In this exercise we look at 18 crystals that contain germanium. Their effective electron mass and formation energy were calculated with PBEsol, using CP2K 2026.2, and are listed in the table. Mean atomic masses come straight from the formula, not from the calculations.

| crystal | electron mass (mₑ) | mean atomic mass (u) | formation energy (eV/atom) |
|---|---|---|---|
| BaZr2GeO6 (Pmm2) | 1.03 | 49 | -2.8823 |
| HfGe2SnO8 (P2) | 0.27 | 48 | -2.0517 |
| HfTiGe2O6 (P4/mmm) | 0.26 | 47 | -2.2129 |
| Y3GeN3O2 (Fmm2) | 0.65 | 46 | -1.9706 |
| Si2GeSnO8 (Cmmm) | 0.29 | 31 | -2.0557 |
| SiGeSnN4 (Cc) | 0.23 | 39 | -0.2116 |
| ZrTiGe2O6 (P4/mmm) | 0.25 | 38 | -2.1193 |
| ZrTiGe2O6 (I4mm) | 0.43 | 38 | -2.3009 |
| Hf2Si3GeN8 (Pm) | 0.65 | 45 | -1.0908 |
| KLiGe2 (Imm2) | 0.56 | 48 | 0.1568 |
| W3Ge2SnO15 (Cm) | 1.68 | 50 | -1.8053 |
| SiGe2SnO8 (Immm) | 0.21 | 35 | -1.8126 |
| Ge2N2O (Cmc2_1) | 0.31 | 38 | -0.5459 |
| ZrSiGeO6 (P2) | 0.80 | 32 | -2.4475 |
| GeSO3 (P2_1/m) | 0.75 | 31 | -1.1797 |
| ZrHfGe2O8 (Cm) | 0.56 | 45 | -2.5123 |
| SiGeO4 (I-4) | 0.54 | 27 | -2.1369 |
| SiGeO4 (Cc) | 0.52 | 27 | -2.1199 |

For these crystals, the effective electron mass does not follow the mean atomic mass in any clear way. For the effective electron mass, the extremes are W3Ge2SnO15 at 1.68 mₑ and SiGe2SnO8 at 0.21 mₑ.